**How crystals that contain bromine compare: densities**

We calculated the densities of 12 crystals that contain bromine. The method was PBE, and the program was the unnamed code. The results fill the table below. One column needs no calculation. The mean atomic mass comes straight from the formula.

```
crystal	structure	density (g/cm³)	mean atomic mass (u)
B2Br	P6_222	3.41	33.84
Be3Br2	R-3c	2.70	37.37
K3Br	Cu3Au type	1.58	49.30
ScBBr6	P4/mnc	3.11	66.90
GeBr	P6/mmm	4.57	76.27
ZrBr5	P-3m1	4.29	81.79
SrBr3	Cu3Au type	4.59	81.83
AgBr2	P-4m2	4.43	89.23
BaBr	Pmmm	3.70	108.62
ReBr2	P4/nmm	6.23	115.34
La5PdBr2	P6/mmm	6.92	120.10
Pt2Br3	P6/mmm	6.88	125.97
```

At the top for density stands La5PdBr2, with 6.92 g/cm³. At the bottom stands K3Br, with 1.58 g/cm³. There is a clear trend. A higher mean atomic mass tends to come with a higher density. A few crystals may break it. Not every crystal fits. BaBr has a higher mean atomic mass than GeBr, 108.62 u against 76.27 u. Yet its density is lower, 3.70 g/cm³ against 4.57 g/cm³. BaBr has the heavier atoms, but it is still less dense than GeBr. Density is the mean atomic mass over the volume per atom. The volume per atom of BaBr is 48.72 Å³, and that of GeBr is 27.72 Å³. The larger volume decides the matter.